For 14 crystals that contain iron, density of states near the Fermi level and net spin moment per atom were computed at the r2SCAN level using GPAW 26.7.0 and are summarized in the table.

\begin{tabular}{lrrr}
\hline
crystal & structure & DOS within 0.2 eV of the Fermi level (states/eV per atom) & net moment per atom (μB) \\
\hline
NbFePb2O6 & P4/mmm & 0.11 & 0.48 \\
FeRuBi2O6 & R-3m & 0.28 & 0.60 \\
Fe3C & R-3c & 0.50 & 1.74 \\
Fe2MoB4 & Immm & 0.47 & 0.39 \\
Sr2NbFeO6 & P4/mmm & 0.13 & 0.48 \\
Fe3Co3Pt2 & P-4m2 & 0.63 & 1.91 \\
Fe7Co & Im-3m & 0.67 & 2.53 \\
Fe5Co2Ni2Pt & P4mm & 0.66 & 2.08 \\
FeCoNiPt & P4mm & 0.54 & 1.56 \\
Fe3Si & Fm-3m & 0.72 & 1.67 \\
Ba2NbFeO6 & P4/mmm & 0.14 & 0.48 \\
FeTe & rock salt & 2.25 & 1.78 \\
Fe3Pd3Pt2 & P-4m2 & 0.70 & 1.41 \\
FeS & rock salt & 1.07 & 2.00 \\
\hline
\end{tabular}

The density of states near the Fermi level ranges from 0.11 states/eV per atom for NbFePb2O6 to 2.25 states/eV per atom for FeTe. The data show a general trend of net spin moment per atom rising with density of states near the Fermi level.

For FeTe and Fe7Co the trend does not hold: FeTe has the higher density of states near the Fermi level (2.25 states/eV per atom, 0.67 states/eV per atom for Fe7Co), and its net spin moment per atom of 1.78 μB is smaller than the 2.53 μB of Fe7Co. The tendency is also broken by Fe3Si relative to Fe3Co3Pt2: density of states near the Fermi level of 0.72 states/eV per atom against 0.63 states/eV per atom, but net spin moment per atom of 1.67 μB against 1.91 μB, so the net spin moment per atom of Fe3Si is smaller despite its higher density of states near the Fermi level. Crystals that contain oxygen (4 in total) show a mean density of states near the Fermi level of 0.17 states/eV per atom, compared with 0.82 states/eV per atom for the others.